Entries: 12 sulfur-doped crystals that contain arsenic. Columns: maximum gap near the Fermi level, change in volume per atom and distance to the site's neighbours, as calculated with PBEsol in GPAW.

```
crystal,crystal structure,defect,max. gap near the Fermi level (eV),change in volume (%),mean distance to neighbours (Å)
GaAs,zinc blende,"S-doped, cell of 32 atoms",0.26,0.530,2.48
AlGaInAs3,P3m1,"S-doped, cell of 24 atoms",0.31,0.109,2.57
Be2SiGeAs4,I-4,"S-doped, cell of 32 atoms",0.34,-0.621,2.30
Al2InAsP2,P3m1,"S-doped, cell of 24 atoms",0.35,-0.390,2.46
B6AsP5,Cm,"S-doped, cell of 24 atoms",0.90,-0.244,1.99
GaAlAs2,Cm,"S-doped, cell of 32 atoms",0.92,-0.118,2.46
Al4As3P,Pmm2,"S-doped, −2.4% biaxial strain in the (001) plane, cell of 32 atoms",0.94,-0.108,2.42
Al5GaAs6,Pmm2,"S-doped, cell of 24 atoms",1.16,-0.695,2.45
Al2AsP,R3m,"S-doped, cell of 28 atoms",1.24,-0.592,2.45
Al4AsP3,R3m,"S-doped, cell of 32 atoms",1.30,-1.234,2.44
Al4GaAs5,Imm2,"S-doped, cell of 30 atoms",1.32,-0.758,2.46
Ca2AsCl,P3m1,"S-doped, cell of 36 atoms",1.64,-0.698,2.74
```

The distance to the site's neighbours ranges from 1.99 Å for S-doped B6AsP5 to 2.74 Å for S-doped Ca2AsCl. The distance to the site's neighbours and the change in volume per atom show no clear relation in this table. A similar distance to the site's neighbours does not ensure a similar change in volume per atom: S-doped GaAs and S-doped Al2InAsP2 have 2.48 Å and 2.46 Å, yet 0.530 % and -0.390 %.